## Calculated values of lattice parameter a, bulk modulus, shear modulus and formation energy across crystals of space group R32 that contain sulfur

The table below lists the lattice parameter a, bulk modulus, shear modulus and formation energy of 7 crystals of space group R32 that contain sulfur, calculated with MACE-MPA-0 in MACE 0.3.16.

```
crystal   a (Å)  bulk modulus (GPa)  shear modulus (GPa)  formation energy (eV/atom)
GaInS3   6.4407                79.9                21.19                       −0.48
AlInS3   6.3775                82.7                29.83                       −0.73
AlGaS3   6.1541                91.1                33.64                       −0.74
SrGeS3   6.9623                52.4                 7.46                       −0.75
ZrHf2S3  5.8954               168.6                96.26                       −1.49
Zr2HfS3  5.9191               178.0                95.67                       −1.54
LuYS3    6.7896                69.5                27.02                       −2.07
```

There is a broad tendency for a higher shear modulus to go with a smaller lattice parameter a. Compare LuYS3 with GaInS3: the former has the higher shear modulus, at 27.02 GPa against 21.19 GPa, but its lattice parameter a of 6.7896 Å is larger than the 6.4407 Å of GaInS3. Of the crystals listed, ZrHf2S3 has the highest shear modulus (96.26 GPa) and SrGeS3 the lowest (7.46 GPa).